The following table contains calculated values of densities of states near the Fermi level for 7 crystals that contain zinc. The calculations were carried out in Elk 10.4.9 with LDA. For the relaxation of the crystal structures, which was done before these calculations, PBE had been used. No calculation is needed for the mean atomic mass, since it follows from the formula of each crystal.

| crystal | structure | mean atomic mass (u) | DOS within 0.2 eV of the Fermi level (states/eV per atom) |
|---|---|---|---|
| Ti4ZnSiC2 | P-6m2 | 39 | 0.51 |
| Ti4ZnGeC2 | P-6m2 | 44 | 0.50 |
| MgZn | R-3m | 45 | 0.39 |
| MgZn2 | cubic Laves | 52 | 0.25 |
| Zn5Pb | R32 | 89 | 0.27 |
| Ti4ZnSnC2 | P-6m2 | 50 | 0.48 |
| MgZn | WC type | 45 | 0.33 |

It can be seen that density of states near the Fermi level and mean atomic mass mostly run in opposite directions: the crystals with a higher density of states near the Fermi level usually have a lower mean atomic mass. Not all crystals follow the trend, as Ti4ZnSnC2 and MgZn (WC type) show. The density of states near the Fermi level is higher for Ti4ZnSnC2 (0.48 states/eV per atom versus 0.33 states/eV per atom), but the mean atomic mass of Ti4ZnSnC2, 50 u, is higher than that of MgZn (WC type), 45 u. A single element is replaced by the next one down its group in the series Ti4ZnSiC2 0.51 states/eV per atom, Ti4ZnGeC2 0.50 states/eV per atom, Ti4ZnSnC2 0.48 states/eV per atom. At each step, the density of states near the Fermi level falls.

Some of the crystals considered here exist only on paper, and calculations of this kind cannot show whether all of them can be made.